## Crystals of three elements: mean nearest-neighbour distance, Young's modulus and Debye temperature

The following table gives calculated values for the mean nearest-neighbour distance, Young's modulus and Debye temperature of 10 crystals of three elements. All values come from PET-OMAD-S calculations performed in UPET.

```
crystal,mean nearest-neighbour distance (Å),Young's modulus (GPa),elastic Debye temperature (K)
VGaFe2 (Heusler),2.444,302.5,549.37
YRh3B (Pm-3m),2.245,220.5,408.99
Sc2Al5Rh (I4/mmm),2.828,171.4,532.43
GeSn6C5 (Pmm2),2.219,162.4,397.15
YPd2Si2 (I4/mmm),2.525,139.4,354.47
Ca2MgS3 (P-3m1),2.717,100.8,468.02
Sc3AlPb (Pm-3m),2.739,77.8,286.92
MgSiAs2 (Pna2_1),2.411,67.0,310.77
Zn3CuS4 (P-43m),2.273,64.4,295.77
MgHgS2 (P3m1),2.475,40.8,200.27
```

At the upper end of the range of Debye temperatures stands VGaFe2 with 549.37 K, and at the lower end MgHgS2 with 200.27 K. As a rule, those crystals whose Young's modulus is higher also have a Debye temperature that is higher. Not every pair follows the trend. GeSn6C5, whose Young's modulus is higher than that of Ca2MgS3 (162.4 GPa versus 100.8 GPa), has a Debye temperature of 397.15 K, which is lower than the 468.02 K found for Ca2MgS3.